Table of density, volume per atom and net spin moment per atom for crystals that contain yttrium

Calculated values of the density, volume per atom and net spin moment per atom for 9 crystals that contain yttrium are collected in the table. The calculations used PBEsol in Quantum ESPRESSO. The mean atomic mass is not a result of the calculations. It follows directly from the formula.

| crystal | structure | density (g/cm³) | volume per atom (Å³) | mean atomic mass (u) | net moment per atom (μB) |
|---|---|---|---|---|---|
| Y6Fe3Cu | P-3 | 5.9 | 21.5 | 76.45 | 0.10 |
| YNi3 | Cu3Au type | 8.1 | 13.7 | 66.25 | 0.11 |
| YCo3Ni2 | Cmmm | 8.1 | 13.1 | 63.85 | 0.84 |
| Y2V2S3O3 | P-4m2 | 4.4 | 16.1 | 42.39 | 0.38 |
| Y2Fe2S3O3 | P-4m2 | 4.8 | 14.9 | 43.37 | 0.43 |
| Y2Co2S3O3 | P-4m2 | 5.0 | 14.5 | 43.99 | 0.14 |
| Y6FeCu3 | P-6 | 5.7 | 22.6 | 77.99 | 0.04 |
| Y3FeCu | P6_3/m | 5.8 | 22.0 | 77.22 | 0.04 |
| YRu3Sn2 | P6/mmm | 9.2 | 19.0 | 104.92 | 0.10 |

The 3 crystals that contain copper have a mean net spin moment per atom of 0.06 μB. For the others, the mean is 0.33 μB. On the whole, the net spin moment per atom is smaller where the volume per atom is larger. Compare Y2V2S3O3 with YNi3. The volume per atom of Y2V2S3O3 is larger (16.1 Å³ against 13.7 Å³), while its net spin moment per atom is larger (0.38 μB against 0.11 μB).